## Density of states near the Fermi level and mean nearest-neighbour distance of films that contain germanium

Table 1 lists the density of states near the Fermi level and mean nearest-neighbour distance of 7 films that contain germanium. I calculated all values with r2SCAN in VASP 6.6.1.

```
crystal        crystal structure    film  DOS within 0.2 eV of the Fermi level (states/eV per atom)  mean nearest-neighbour distance (Å)
TiGe2(010)                  Fddd   4.3 Å                                                        0.6                                2.615
NbWGe4(100)                 C2/m  12.5 Å                                                        0.5                                2.678
TiCoSiGe(100)             Pmn2_1   5.7 Å                                                        0.7                                2.377
IrGe(010)                   Pnma   5.3 Å                                                        0.4                                2.427
PdIrGe(100)               P4/nmm   7.7 Å                                                        0.5                                2.447
HfTiSiGe(010)             P2_1/m   3.7 Å                                                        1.0                                2.580
CoNiGe2(010)              Pmn2_1  15.9 Å                                                        0.6                                2.326
```

In this set, the density of states near the Fermi level is highest for HfTiSiGe(010) and lowest for IrGe(010), at 1.0 states/eV per atom and 0.4 states/eV per atom respectively. Across this set, the mean nearest-neighbour distance does not follow the density of states near the Fermi level in any clear way. Of the crystals in the table, 3 contain titanium. Their density of states near the Fermi level averages 0.8 states/eV per atom, against 0.5 states/eV per atom for all others.